## Computed density, mean nearest-neighbour distance and formation energy of crystals of space group Pnma

We calculated density, mean nearest-neighbour distance and formation energy for 9 crystals of space group Pnma. The method was PET-MAD-S 1.6. The program was UPET. The results are listed below.

```
crystal  density (g/cm³)  mean nearest-neighbour distance (Å)  formation energy (eV/atom)
TiSi                 4.3                                 2.47                      −0.802
CsPbCl3              4.4                                 2.97                      −1.791
CuAsS                4.9                                 2.28                      −0.260
CsPbI3               5.2                                 3.34                      −1.363
ZrSi                 5.6                                 2.59                      −0.997
PbCl2                5.7                                 2.85                      −1.414
Al2Ru                6.2                                 2.57                      −0.719
Nb2C                 7.8                                 2.18                      −0.618
HfSi                10.1                                 2.56                      −0.860
```

The mean nearest-neighbour distance ranges from 2.18 Å for Nb2C to 3.34 Å for CsPbI3. A higher formation energy tends to go with a smaller mean nearest-neighbour distance.

Compare CuAsS with Nb2C. The formation energy of CuAsS, −0.260 eV/atom, is higher than the −0.618 eV/atom of Nb2C. The mean nearest-neighbour distance of CuAsS, 2.28 Å, is larger than the 2.18 Å of Nb2C. This goes against the tendency. In TiSi 2.47 Å, ZrSi 2.59 Å, HfSi 2.56 Å, one element goes down its group of the periodic table. The mean nearest-neighbour distance rises and falls along the series.